The following 12 crystals that contain bismuth were calculated with PBEsol in Quantum ESPRESSO. The table gives their formation energy, elastic constant C11 and longitudinal speed of sound.

| crystal | formation energy (eV/atom) | C11 (GPa) | longitudinal speed of sound (km/s) |
|---|---|---|---|
| GaBiO3 (cubic perovskite) | −1.42 | 316.7 | 5.819 |
| CoBi (NiAs type) | 0.20 | 182.8 | 4.057 |
| KBiS2 (R-3m) | −0.84 | 80.7 | 3.908 |
| AlGaBiAs (P3m1) | −0.08 | 86.2 | 3.838 |
| YBi (rock salt) | −0.97 | 146.9 | 3.584 |
| NaLi2LaBi2 (P-3m1) | −0.73 | 82.5 | 3.422 |
| Na3CaBiSe4 (P-43m) | −0.81 | 46.3 | 3.371 |
| AlGaBi2 (I-42d) | 0.08 | 62.1 | 3.257 |
| KMgBi (P4/nmm) | −0.50 | 50.9 | 2.971 |
| LiBiF6 (R-3) | −2.20 | 30.2 | 2.687 |
| K3Bi (P6_3/mmc) | −0.38 | 22.5 | 2.552 |
| Tl3BiSe3 (R3m) | −0.30 | 39.5 | 2.029 |

Crystals with a higher longitudinal speed of sound tend to have a higher elastic constant C11 as well, though not without exception. One exception is KBiS2 compared with YBi. Its longitudinal speed of sound of 3.908 km/s exceeds the 3.584 km/s of YBi, while its elastic constant C11 of 80.7 GPa is lower than the 146.9 GPa of YBi. Of the crystals listed, 3 contain gallium. Their mean longitudinal speed of sound is 4.305 km/s, while the others average 3.176 km/s.